This table gives calculated values of the lattice parameter b and degree of spin polarisation near the Fermi level for 9 crystals of space group P2/m. The calculations were carried out with PBE+D3(BJ) in VASP.

```
crystal   b (Å)  degree of spin polarisation (%)
VPtSe4   3.5706                               60
VBiS4    3.5067                               22
VAlSe4   3.3927                               38
LaVSe4   3.9689                               61
LaVTe4   4.1472                               52
LaVS4    3.7018                               88
VCrS4    3.1981                                9
VBiSe4   3.6332                               46
TaVTe4   3.6301                               14
```

As a rule, though not without exceptions, the crystals whose lattice parameter b is larger are also those whose degree of spin polarisation near the Fermi level is higher. A case that does not fit is that of LaVTe4 and LaVS4. The lattice parameter b is 4.1472 Å for LaVTe4 and 3.7018 Å for LaVS4, and the degree of spin polarisation near the Fermi level is 52 % and 88 %, so the crystal with the larger lattice parameter b here has the lower degree of spin polarisation near the Fermi level.

If the table is divided into the 3 crystals that contain lanthanum and the others, the mean degree of spin polarisation near the Fermi level of the two groups is 67 % and 32 % respectively. A similar lattice parameter b does not guarantee a similar degree of spin polarisation near the Fermi level. For VBiSe4 the two values are 3.6332 Å and 46 %, and for TaVTe4 they are 3.6301 Å and 14 %. The degree of spin polarisation near the Fermi level ranges from 9 % for VCrS4 to 88 % for LaVS4.